Calculated density and maximum zone-centre phonon frequency without LO shift of crystals that contain scandium

For 10 crystals that contain scandium, the table gives the density and maximum zone-centre phonon frequency without LO shift as calculated with PBE. The calculations were run in VASP. Unlike the other columns, the mean atomic mass needs no calculation, since it is fixed by the formula alone.

```json
[
  {"crystal": "ScAuPb2", "structure": "Heusler", "density (g/cm³)": 11.0, "max. phonon at Γ, no LO shift (cm⁻¹)": 122.6, "mean atomic mass (u)": 164.1},
  {"crystal": "Sc2AgSn", "structure": "F-43m", "density (g/cm³)": 6.0, "max. phonon at Γ, no LO shift (cm⁻¹)": 174.5, "mean atomic mass (u)": 79.1},
  {"crystal": "ScClO", "structure": "P4/nmm", "density (g/cm³)": 2.9, "max. phonon at Γ, no LO shift (cm⁻¹)": 600.5, "mean atomic mass (u)": 32.1},
  {"crystal": "KScTi2O6", "structure": "P4/mmm", "density (g/cm³)": 4.0, "max. phonon at Γ, no LO shift (cm⁻¹)": 808.5, "mean atomic mass (u)": 27.6},
  {"crystal": "LuScAl2O6", "structure": "I-42m", "density (g/cm³)": 6.3, "max. phonon at Γ, no LO shift (cm⁻¹)": 830.9, "mean atomic mass (u)": 37.0},
  {"crystal": "Sc4AlN5", "structure": "R-3m", "density (g/cm³)": 4.2, "max. phonon at Γ, no LO shift (cm⁻¹)": 675.9, "mean atomic mass (u)": 27.7},
  {"crystal": "ScNbSn2O6", "structure": "Amm2", "density (g/cm³)": 5.4, "max. phonon at Γ, no LO shift (cm⁻¹)": 720.9, "mean atomic mass (u)": 47.1},
  {"crystal": "ScSi4Sn3", "structure": "Pm-3m", "density (g/cm³)": 4.8, "max. phonon at Γ, no LO shift (cm⁻¹)": 276.7, "mean atomic mass (u)": 64.2},
  {"crystal": "ScAl3N4", "structure": "P-43m", "density (g/cm³)": 3.3, "max. phonon at Γ, no LO shift (cm⁻¹)": 698.6, "mean atomic mass (u)": 22.7},
  {"crystal": "ScAgO2", "structure": "P6_3/mmc", "density (g/cm³)": 5.4, "max. phonon at Γ, no LO shift (cm⁻¹)": 641.1, "mean atomic mass (u)": 46.2}
]
```

The maximum zone-centre phonon frequency without LO shift ranges from 122.6 cm⁻¹ for ScAuPb2 to 830.9 cm⁻¹ for LuScAl2O6. In this table, a higher maximum zone-centre phonon frequency without LO shift mostly goes along with a lower mean atomic mass. One exception is LuScAl2O6 compared with ScAl3N4: its maximum zone-centre phonon frequency without LO shift is higher, 830.9 cm⁻¹ against 698.6 cm⁻¹, but its mean atomic mass of 37.0 u is higher than the 22.7 u of ScAl3N4. Among the crystals, 5 contain oxygen. Their mean maximum zone-centre phonon frequency without LO shift is 720.4 cm⁻¹, compared with 389.7 cm⁻¹ for the remaining ones. Volumes calculated with PBE tend to be slightly larger than measured ones, which makes the densities slightly too low. It should be kept in mind that some of these crystals exist only on paper, and calculations of this kind cannot show whether all of them can be made.